The table below lists the transverse speed of sound, volume per atom, elastic constant C33 and linear thermal expansion coefficient at 300 K of 8 crystals of two elements, all calculated with PBEsol in VASP.

\begin{tabular}{lrrrr}
\hline
crystal & transverse speed of sound (km/s) & volume per atom (Å³) & C33 (GPa) & linear thermal expansion at 300 K (×10⁻⁶/K) \\
\hline
BeO (wurtzite) & 7.1 & 6.89 & 474 & 4 \\
Al5W (P6\_322) & 4.2 & 15.16 & 297 & 10 \\
TaAl3 (I4/mmm) & 4.0 & 15.60 & 291 & 9 \\
VSe (WC type) & 3.7 & 14.99 & 347 & 9 \\
Al2Cu (CdI2 type) & 3.5 & 14.37 & 198 & 17 \\
TaPt (P4/mmm) & 2.6 & 15.87 & 467 & 7 \\
SrAs (P-62m) & 2.4 & 29.95 & 70 & 13 \\
AlAg (WC type) & 2.3 & 16.17 & 198 & 18 \\
\hline
\end{tabular}

The linear thermal expansion coefficient at 300 K and the elastic constant C33 mostly move in opposite directions here. The tendency does not hold everywhere. Compare AlAg and SrAs: the linear thermal expansion coefficient at 300 K is 18 ×10⁻⁶/K for AlAg and 13 ×10⁻⁶/K for SrAs, while the elastic constant C33 is 198 GPa for AlAg and 70 GPa for SrAs, so the elastic constant C33 of AlAg is higher. Taking only the 4 crystals that contain aluminium, we get a mean linear thermal expansion coefficient at 300 K of 14 ×10⁻⁶/K. The other crystals give 8 ×10⁻⁶/K.